Table of formation energy and volume per atom for crystals of space group Cm that contain antimony

The table below lists the formation energy and volume per atom of 16 crystals of space group Cm that contain antimony, all calculated with WC in SIESTA.

| crystal | formation energy (eV/atom) | volume per atom (Å³) |
|---|---|---|
| Ga5InSb3As2P | -0.184 | 26.46 |
| GaIn5SbAs4P | -0.170 | 28.24 |
| AlGa7Sb3As5 | -0.235 | 25.42 |
| Ge2Sb2Se5 | -0.247 | 26.10 |
| Ni3AgSn2Sb | -0.084 | 17.13 |
| Al5SbAs3P | -0.419 | 23.79 |
| Mg2ZnAl3Sb3Te3 | -0.355 | 30.93 |
| Al6SbAs5 | -0.396 | 24.14 |
| Ga6SbAs5 | -0.265 | 24.04 |
| Al6SbAs4P | -0.423 | 23.85 |
| AlGa3Sb3P | -0.169 | 26.91 |
| Ga5InSb3As3 | -0.187 | 26.99 |
| Sn2Sb2Se5 | -0.330 | 28.26 |
| TaNbSb2 | -0.027 | 21.07 |
| NiPd2Sb4 | -0.217 | 20.72 |
| In6SbAs5 | -0.158 | 29.58 |

In the formation energy column the two ends are TaNbSb2 and Al6SbAs4P: TaNbSb2 has the highest formation energy with -0.027 eV/atom, and Al6SbAs4P the lowest formation energy with -0.423 eV/atom. We looked for a trend between the formation energy and the volume per atom here and found none worth stating. For the 6 crystals that contain aluminium, the formation energy averages -0.333 eV/atom, compared with -0.187 eV/atom for all the others. Along the series Al6SbAs5 -0.396 eV/atom, Ga6SbAs5 -0.265 eV/atom, In6SbAs5 -0.158 eV/atom, only one element changes, moving down a group of the periodic table, and the formation energy rises at each step.